This table gives the Debye temperature, density, minimum optical phonon frequency and isotopically pure lattice thermal conductivity at 300 K of 9 crystals of four elements, as obtained from PBEsol calculations carried out in the unnamed code.

```
crystal	structure	elastic Debye temperature (K)	density (g/cm³)	min. optical phonon at Γ (cm⁻¹)	lattice thermal conductivity at 300 K, single isotopes (W/(m K))
Al3In2As2P3	R3m	354	3.942	37.6	18.7
SnPb3Te2Se2	R3m	204	7.916	38.2	1.1
Sc2Al2InN5	C2/m	780	5.271	160.7	7.6
Al2GaIn2Sb5	R3m	231	5.125	27.0	10.9
Hf2SiSnO8	Immm	532	7.806	42.4	12.0
Cd5TeSeS3	R3m	191	5.299	22.2	3.5
MgCd4Te3Se2	R3m	172	5.361	21.5	3.7
AlGaIn4As6	P3m1	261	5.283	28.8	12.4
Ga4B2Sb3As3	P3m1	285	5.508	32.4	5.3
```

Looking down the table, one sees that the Debye temperature mostly follows the minimum optical phonon frequency: crystals with a higher minimum optical phonon frequency usually have a higher Debye temperature. SnPb3Te2Se2 is an exception to this trend: its minimum optical phonon frequency is higher than that of AlGaIn4As6 (38.2 cm⁻¹ against 28.8 cm⁻¹), yet its Debye temperature is lower (204 K against 261 K). At the two ends of the range in minimum optical phonon frequency are Sc2Al2InN5, with 160.7 cm⁻¹, and MgCd4Te3Se2, with 21.5 cm⁻¹. These calculations say nothing about whether each crystal can be made. Some of them exist only on paper so far.